We calculated the volume per atom and band gap of 16 crystals of space group Pmn2_1 with rev-vdW-DF2 in CP2K. The table reports the results.

```
crystal    volume per atom (Å³)  band gap (eV)
Ag2SiSn                    20.7          0.000
InPt2P                     17.4          0.000
SiSnS2F2                   20.9          1.170
Bi2Se2IBr                  32.5          1.309
GeSnTeSe                   29.7          0.382
GeSnTe2                    31.8          0.189
Ge2SeS                     22.8          0.875
HgSnB2C                    16.2          0.000
HgGeB2C                    15.0          0.000
CaSe4S                     33.4          0.379
HgSiB2C                    13.8          0.000
Ga2AsBr                    29.3          0.712
PdPtSi2                    15.2          0.000
InPt2Sb                    20.2          0.000
WSnTe4                     31.0          0.000
Pd2SiSn                    17.7          0.000
```

The volume per atom ranges from 13.8 Å³ for HgSiB2C to 33.4 Å³ for CaSe4S. The band gap and the volume per atom mostly rise together in this table. The tendency does not hold for SiSnS2F2 and GeSnTe2. Although the band gap is larger for SiSnS2F2, at 1.170 eV compared with 0.189 eV, its volume per atom of 20.9 Å³ is smaller than the 31.8 Å³ of GeSnTe2. Down the group, the volume per atom increases without interruption: HgSiB2C 13.8 Å³, HgGeB2C 15.0 Å³, HgSnB2C 16.2 Å³. For the 3 crystals that contain boron, the mean volume per atom is 15.0 Å³. It is 24.8 Å³ for all other crystals.